Using the unnamed code with r2SCAN+D3(BJ)-ATM, we computed ionisation energy, mean nearest-neighbour distance, minimum direct gap and surface energy for 6 films that contain carbon. The values follow.

| crystal | crystal structure | film | ionisation energy (eV) | mean nearest-neighbour distance (Å) | minimum direct gap (eV) | surface energy (J/m²) |
|---|---|---|---|---|---|---|
| Si2GeSnC2(11-20) | P3m1 | 3.5 Å | 4.869 | 1.92 | 1.15 | 0.9 |
| Na5LiC6(010) | Imm2 | 6.1 Å | 4.848 | 1.86 | 3.94 | 0.5 |
| KSrCO3F(11-20) | P-6m2 | 5.2 Å | 5.513 | 1.82 | 4.25 | 0.6 |
| CsCSN(100) | Pnma | 12.3 Å | 5.778 | 1.79 | 4.91 | 0.2 |
| KCaCO3F(11-20) | P-6m2 | 10.3 Å | 6.017 | 1.76 | 4.73 | 0.6 |
| Hf2CN4(10-11) | P-3m1 | 11.3 Å | 5.734 | 1.71 | 3.23 | 1.2 |

A higher surface energy mostly goes with a smaller minimum direct gap. One case against the tendency is KCaCO3F(11-20) versus Na5LiC6(010): surface energy 0.6 J/m² against 0.5 J/m², but minimum direct gap 4.73 eV against 3.94 eV, so the minimum direct gap of KCaCO3F(11-20) is larger. The surface energy spans from 0.2 J/m² for CsCSN(100) to 1.2 J/m² for Hf2CN4(10-11).